This entry collects calculated values of the formation energy and minimum direct gap for 19 crystals of four elements. All calculations were carried out in SIESTA 5.4.2 at the LDA level.

```
crystal,structure,formation energy (eV/atom),minimum direct gap (eV)
CuBiNCl,R3m,-0.02,0.7
Al2GaIn3Sb6,Cm,-0.11,0.2
CdGe2SnN4,Cm,-0.15,0.6
Cd4Pb2Te3Se3,P3m1,-0.25,0.5
Be2Cd4Te3Se3,P3m1,-0.28,0.3
Cs2Zn3TeN2,P6/mmm,-0.30,0.8
Al2In4As3P3,Cm,-0.32,0.8
Al5Ga2Sb2As5,R3m,-0.36,0.5
ZrPbCO,P3m1,-0.66,0.4
Mg2Zn4Se5S,P3m1,-0.82,1.6
Ta2PdBr3N3,Cm,-0.92,0.8
SrCaPI,Pmm2,-1.28,1.1
NaLiBi2O6,R3,-1.35,0.6
ScAlInN3,P3m1,-1.42,2.2
SiSnPbO6,P2,-1.57,1.6
MgCdGe2O6,R3,-2.12,2.6
SiGe2SnO8,Cmmm,-2.32,1.7
Cs3TaNb2O9,P4mm,-2.93,2.5
Sr2HfSnO6,P4/mmm,-3.20,2.9
```

The formation energy ranges from -3.20 eV/atom for Sr2HfSnO6 to -0.02 eV/atom for CuBiNCl. Taken as a whole, the data suggest that a higher formation energy is usually accompanied by a smaller minimum direct gap. The tendency does not hold for CuBiNCl and ZrPbCO. With a formation energy of -0.02 eV/atom, CuBiNCl exceeds ZrPbCO (-0.66 eV/atom) in this respect, but its minimum direct gap of 0.7 eV is larger than that of ZrPbCO, which is 0.4 eV. Separating the 7 crystals that contain oxygen from the others gives mean formation energy values of -2.02 eV/atom and -0.52 eV/atom respectively.